**Point defects in crystals that contain zinc compared by distance to the site's neighbours, maximum gap near the Fermi level and substitution energy**

The table lists the distance to the site's neighbours, maximum gap near the Fermi level and substitution energy of 7 point defects in crystals that contain zinc, calculated with PBEsol in VASP.

| crystal | crystal structure | defect | mean distance to neighbours (Å) | max. gap near the Fermi level (eV) | substitution energy (eV) |
|---|---|---|---|---|---|
| ZnCd4Te5 | R3m | Sb-doped, cell of 30 atoms | 2.69 | 0.41 | 1.48 |
| Zn2TeSe | P2 | S-doped, cell of 24 atoms | 2.39 | 0.45 | -0.67 |
| ZnCu2GeS4 | I-42m | In-doped, cell of 40 atoms | 2.45 | 0.45 | -0.17 |
| InGaZnO4 | R3m | Cd-doped, cell of 28 atoms | 2.14 | 0.92 | 3.94 |
| CdZnS2 | R3m | Ga-doped, cell of 28 atoms | 2.43 | 1.05 | 1.20 |
| TiZnO3 | R3c | Bi-doped, cell of 40 atoms | 2.15 | 1.47 | 7.17 |
| MgZnO2 | Pm | H-doped, cell of 32 atoms | 2.10 | 2.14 | 5.59 |

Crystals with a larger maximum gap near the Fermi level mostly have a higher substitution energy as well. S-doped Zn2TeSe breaks the pattern relative to Sb-doped ZnCd4Te5. Its maximum gap near the Fermi level is larger (0.45 eV against 0.41 eV), and still its substitution energy is lower (-0.67 eV against 1.48 eV). The mean substitution energy is 5.57 eV for the 3 crystals that contain oxygen and 0.46 eV for all others.

Each defect is neutral, and its energy counts the exchanged atoms against the pure elements.